**Computed maximum atomic spin moment and volume per atom for crystals that contain manganese**

Here are the maximum atomic spin moment and volume per atom I calculated for 15 crystals that contain manganese, using PBEsol as implemented in GPAW.

```
crystal	max. spin moment of an atom (μB)	volume per atom (Å³)
Mn3Al (Pm-3n)	0.171	11.174
MnWB4 (P2_1/m)	0.494	8.399
LaMn2Si2 (I4/mmm)	1.756	16.526
Mn3ZnC (Pm-3m)	1.808	10.915
Mn3Cd2Fe3 (P-6m2)	1.912	12.949
Mn3In2Ru3C2 (P4mm)	2.545	12.747
MnFeCoPt (Pmm2)	2.609	12.069
CaMnF6 (Fm-3m)	2.667	16.580
Mn3Zn4Cu (Cmmm)	2.717	12.652
MnHgTe2 (Cm)	3.981	31.632
V2MnO4 (spinel)	4.003	10.578
MnCd2Te3 (Cm)	4.016	32.224
Li2MnSnS4 (I-42m)	4.051	21.373
Mn4Se3S (P-43m)	4.143	23.488
Mn2TeS (P3m1)	4.176	25.069
```

The maximum atomic spin moment and the volume per atom broadly go together here, so that a larger maximum atomic spin moment usually comes with a larger volume per atom. An example that does not follow the pattern is V2MnO4, whose maximum atomic spin moment of 4.003 μB exceeds the 1.756 μB of LaMn2Si2, while the volume per atom of V2MnO4 (10.578 Å³) is smaller than that of LaMn2Si2 (16.526 Å³). Averaged over the 3 crystals that contain sulfur, the maximum atomic spin moment is 4.123 μB, compared with 2.390 μB for the rest. The maximum atomic spin moment ranges from 0.171 μB for Mn3Al up to 4.176 μB for Mn2TeS. Although the maximum atomic spin moment of MnHgTe2 (3.981 μB) is close to that of V2MnO4 (4.003 μB), the two crystals are quite far apart in volume per atom, with 31.632 Å³ against 10.578 Å³.

Whether all of these crystals can be made is not something these calculations can tell, and some of them exist only on paper so far.